### Table of refractive index and volume per atom for crystals that contain oxygen

Calculations with PBE in VASP were carried out for 10 crystals that contain oxygen, and the resulting refractive index and volume per atom are collected in the table. No calculation is needed for the mean atomic mass, which is fixed by the formula of each crystal.

```
crystal             mean atomic mass (u)  long-wavelength refractive index  volume per atom (Å³)
BaMgTi2O6 (Amm2)                   35.34                               2.2                13.026
TiSn3O8 (I-42m)                    44.33                               2.4                11.476
KTaO3 (R3m)                        53.61                               2.3                13.101
Sr2HfSnO6 (P4/mbm)                 56.84                               2.1                13.830
Ba3MgNb2O9 (P-3m1)                 51.07                               2.2                14.084
Li8SO3 (Pm-3m)                     11.30                               1.8                 9.992
TiGe2O6 (C222)                     32.12                               1.7                18.107
CsNa2BO3 (Pmmn)                    33.96                               1.7                15.034
Li3SbO4 (P-43m)                    25.82                               1.5                20.014
Na3IO (Pm-3m)                      42.37                               1.9                21.282
```

Refractive index and mean atomic mass follow each other loosely: the crystals with a higher refractive index are mostly those with a higher mean atomic mass. Exceptions exist, such as TiSn3O8 compared with Sr2HfSnO6. The refractive index of TiSn3O8 (2.4) is higher than that of Sr2HfSnO6 (2.1), but its mean atomic mass (44.33 u) is lower than 56.84 u. In terms of refractive index, TiSn3O8 comes out on top with 2.4, and Li3SbO4 at the bottom with 1.5.

PBE usually gives volumes slightly larger than measured, and so densities slightly too low.